For 11 crystals that contain aluminium, the elastic constant C12 and elastic constant C13 were calculated with PET-MAD-S 1.6 using UPET, and the results are collected in the table below.

| crystal | C12 (GPa) | C13 (GPa) |
|---|---|---|
| TaAlN (P4/nmm) | 168.7 | 73 |
| AlGaSeO6 (P-42_1m) | 160.3 | 142 |
| Sc4AlN5 (R-3m) | 109.6 | 85 |
| YAlN2 (P3m1) | 90.0 | 115 |
| AlCu2Ag (R-3m) | 88.3 | 62 |
| HfTaAlC (P-3m1) | 62.4 | 93 |
| Al2In3Ag3 (P-6m2) | 59.1 | 53 |
| ScAl2BAs4 (P3m1) | 40.1 | 46 |
| AlSbP2 (R3m) | 36.5 | 8 |
| Al3Ga4Sb3As4 (R3m) | 35.1 | 29 |
| AlInBi2 (P-4m2) | 18.8 | 32 |

A tendency can be observed for the elastic constant C12 to be higher in crystals whose elastic constant C13 is higher, though not without exceptions. Compared with TaAlN, YAlN2 has the higher elastic constant C13 (115 GPa against 73 GPa) and nevertheless the lower elastic constant C12 (90.0 GPa against 168.7 GPa), contrary to the tendency. The elastic constant C13 ranges from 8 GPa for AlSbP2 to 142 GPa for AlGaSeO6.